Results for crystals that contain silicon: volume per atom, bulk modulus, Debye temperature and longitudinal speed of sound

Calculations with SevenNet-0, run in SevenNet 0.13.0, provide the volume per atom, bulk modulus, Debye temperature and longitudinal speed of sound of the 10 crystals that contain silicon below.

| crystal | structure | volume per atom (Å³) | bulk modulus (GPa) | elastic Debye temperature (K) | longitudinal speed of sound (km/s) |
|---|---|---|---|---|---|
| TiSiO4 | I4_1md | 9.287 | 252 | 877 | 10.079 |
| Si2GePbO8 | C2/m | 9.944 | 228 | 607 | 7.473 |
| WSi2 | P6_222 | 13.664 | 217 | 291 | 5.292 |
| HfSiSn2O8 | Pmmm | 11.505 | 210 | 544 | 6.974 |
| CoNiPt2Si4 | Pm | 13.590 | 170 | 297 | 4.921 |
| CoNi4Si10 | R-3m | 13.276 | 150 | 294 | 6.076 |
| GdSiO | R-3m | 17.642 | 75 | 274 | 4.244 |
| CaCuSi | P-62m | 18.712 | 75 | 344 | 5.413 |
| Si5Ge3Sn2 | Cm | 23.940 | 58 | 262 | 4.565 |
| SiPbO4 | F-43m | 25.043 | 57 | 217 | 4.695 |

No crystal here exceeds SiPbO4 in volume per atom (25.043 Å³), and none falls below TiSiO4 (9.287 Å³). Crystals with a larger volume per atom tend to have a lower bulk modulus, though not in every case. WSi2 runs against this trend. Its volume per atom is larger than that of CoNi4Si10 (13.664 Å³ against 13.276 Å³), yet its bulk modulus is higher (217 GPa against 150 GPa). Calculations of this kind do not show whether all of these crystals can be made. Some of them exist only on paper.